Below are 18 crystals of space group P1. Their effective hole mass and volume per atom come from r2SCAN calculations carried out in VASP. Unlike the other columns, the mean atomic mass comes directly from the formula, not from the calculations.

| crystal | mean atomic mass (u) | hole mass (mₑ) | volume per atom (Å³) |
|---|---|---|---|
| CdPb3Te2SeS | 138 | 0.34 | 29.66 |
| Al5Ga3Sb7As | 79 | 0.14 | 28.46 |
| Rb4B4Se9S3 | 60 | 1.24 | 26.76 |
| Al2In4SbAs3P2 | 77 | 0.19 | 26.48 |
| GaIn5As2P4 | 76 | 0.15 | 25.60 |
| Be2SiSnSb3As | 76 | 0.16 | 24.89 |
| Al5InSbAs3P2 | 55 | 0.32 | 23.85 |
| Zn2CdSe2S | 72 | 0.35 | 23.50 |
| Hf3TiSe8 | 101 | 0.30 | 22.22 |
| Si5Ge7P16 | 41 | 0.68 | 21.17 |
| HfTi3Se8 | 79 | 0.30 | 21.08 |
| Cu4SiGeS6 | 46 | 0.50 | 17.84 |
| Al3Ga5P4N4 | 38 | 0.45 | 15.17 |
| MgZnCdO3 | 42 | 0.85 | 13.24 |
| Mg2Zn5CdO8 | 38 | 0.81 | 12.36 |
| ZrZn4SiGeSnN8 | 43 | 0.68 | 12.16 |
| Sc2TaNbO8 | 41 | 2.54 | 11.79 |
| Ta3VO10 | 54 | 3.91 | 11.58 |

- Of all entries, Ta3VO10 has the largest effective hole mass (3.91 mₑ) and Al5Ga3Sb7As has the smallest (0.14 mₑ).
- The effective hole mass and the mean atomic mass tend to move in opposite directions: a larger effective hole mass usually means a lower mean atomic mass.
- The tendency does not hold for Ta3VO10 and Al3Ga5P4N4. Although Ta3VO10 has the larger effective hole mass, 3.91 mₑ compared with 0.45 mₑ, its mean atomic mass of 54 u is higher than the 38 u of Al3Ga5P4N4.
- A second case of this kind involves CdPb3Te2SeS and GaIn5As2P4. Here CdPb3Te2SeS has the larger effective hole mass (0.34 mₑ versus 0.15 mₑ), and still the mean atomic mass of CdPb3Te2SeS, 138 u, is higher than that of GaIn5As2P4, 76 u.
- Averaged over the 4 crystals that contain oxygen, the effective hole mass is 2.03 mₑ. For the remaining crystals the mean is 0.41 mₑ.